Calculated density of states near the Fermi level and change in volume per atom of point defects in crystals that contain aluminium

We report the density of states near the Fermi level and change in volume per atom of 17 point defects in crystals that contain aluminium, calculated at the PBEsol level with the unnamed plane-wave code.

\begin{tabular}{lrrrr}
\hline
crystal & crystal structure & defect & DOS within 0.4 eV of the Fermi level (states/eV per atom) & change in volume (\%) \\
\hline
BaAl4 & I4/mmm & 5\% Si & 0.29 & -0.581 \\
AlNi & CsCl type & Sn-doped, cell of 32 atoms & 0.37 & 3.901 \\
Nb4Al3 & P6/mmm & Hf-doped, cell of 28 atoms & 0.79 & 0.756 \\
AlRu & CsCl type & Re-doped, cell of 32 atoms & 0.68 & 0.504 \\
Al4CuRu & I422 & Ni-doped, cell of 24 atoms & 0.50 & 0.159 \\
MnAl12 & Im-3 & Ga-doped, cell of 26 atoms & 0.31 & -0.087 \\
AlAgTe2 & Pm & 25\% Cd & 0.47 & 1.226 \\
Ta2NbAl12W & Pmmm & Zn-doped, cell of 32 atoms & 0.19 & -0.328 \\
AlAs & NiAs type & Ge-doped, cell of 48 atoms & 0.26 & 0.487 \\
Al6Ni3PtRu2 & P4/mmm & 8.33\% Ge & 0.44 & 0.483 \\
Al4CuPt3 & R3 & 12.5\% Sn & 0.26 & 3.766 \\
Al5Ni2Cu3 & Cm & 25\% Co & 0.33 & -0.158 \\
Al3Cu & P4/mmm & Sn-doped, cell of 32 atoms & 0.34 & 1.958 \\
Ba10Al10InBi & Pmm2 & 5\% Y & 0.55 & -1.007 \\
AlIr & CsCl type & 12.5\% Pb & 0.56 & 5.608 \\
AlPt3 & I4/mcm & Ni-doped, cell of 32 atoms & 0.57 & -0.906 \\
ZnAlCu12Bi2 & P-6m2 & 25\% Pb & 0.31 & -0.565 \\
\hline
\end{tabular}

Across the set, density of states near the Fermi level spans 0.19 states/eV per atom (Zn-doped Ta2NbAl12W) to 0.79 states/eV per atom (Hf-doped Nb4Al3). The tabulated values show no consistent link between density of states near the Fermi level and change in volume per atom. With a density of states near the Fermi level of 0.55 states/eV per atom, Ba10Al10InBi with 5% Y is close to AlIr with 12.5% Pb (0.56 states/eV per atom). Their changes in volume per atom, however, are -1.007 % and 5.608 %.